The values of electron affinity, band gap and ionisation energy in the table come from HSE06@PBE calculations in GPAW 26.7.0 on 19 films with (110) faces that contain selenium. Before these calculations, we relax the crystal structures with PBE.

| crystal | crystal structure | film | electron affinity (eV) | band gap (eV) | ionisation energy (eV) |
|---|---|---|---|---|---|
| PtSnSe4(110) | Imma | 10.9 Å | 5.123 | 0.91 | 6.034 |
| MgSe(110) | rock salt | 5.8 Å | 4.183 | 0.97 | 5.150 |
| NaAgSe(110) | – | 10 Å, Ag at the surface | 4.829 | 1.34 | 6.173 |
| Pb3SeS2(110) | I4/mmm | 9.1 Å | 3.462 | 1.36 | 4.827 |
| PbSe(110) | rock salt | 13.1 Å | 3.644 | 1.40 | 5.040 |
| SnSeS(110) | Imma | 8.1 Å | 5.006 | 1.42 | 6.421 |
| ZnSe2(110) | Pa-3 | 9.0 Å | 4.074 | 1.72 | 5.799 |
| Cd7Se2S5(110) | – | 15 Å, Se at the surface | 4.338 | 2.01 | 6.345 |
| Cd2SeS(110) | – | 9 Å, S at the surface | 4.364 | 2.07 | 6.434 |
| CdSe(110) | zinc blende | 6.6 Å | 4.025 | 2.20 | 6.226 |
| ZnSe(110) | zinc blende | 12.2 Å | 3.834 | 2.55 | 6.388 |
| Na2Se(110) | antifluorite | 19.4 Å | 2.521 | 2.75 | 5.276 |
| SiSe2(110) | I-42d | 8.5 Å | 4.022 | 2.81 | 6.828 |
| ZnBeSe2(110) | I-42d | 5.8 Å | 3.534 | 3.04 | 6.579 |
| GaAgSe2(110) | I-42d | 4.3 Å | 3.615 | 3.08 | 6.698 |
| NaLiSe(110) | – | 10 Å, Li at the surface | 2.794 | 3.12 | 5.912 |
| Si5Se2S8(110) | – | 10 Å, Se at the surface | 3.881 | 3.14 | 7.017 |
| Si4SeO7(110) | – | 12 Å, Se at the surface | 3.482 | 3.83 | 7.312 |
| CaSeO3(110) | Pnma | 5.2 Å | 1.364 | 6.01 | 7.371 |

Crystals with a larger electron affinity mostly have a smaller band gap. One exception involves SiSe2(110) and Pb3SeS2(110). The electron affinity of SiSe2(110) is larger (4.022 eV against 3.462 eV), but its band gap is larger (2.81 eV against 1.36 eV). A similar exception appears for Si5Se2S8(110) and Na2Se(110): the electron affinity of Si5Se2S8(110) is larger than that of Na2Se(110) (3.881 eV against 2.521 eV), but the band gap of Si5Se2S8(110) is larger (3.14 eV against 2.75 eV). An electron affinity of 3.462 eV for Pb3SeS2(110) and 3.482 eV for Si4SeO7(110) puts the two close together, but the band gap sets them apart: 1.36 eV against 3.83 eV.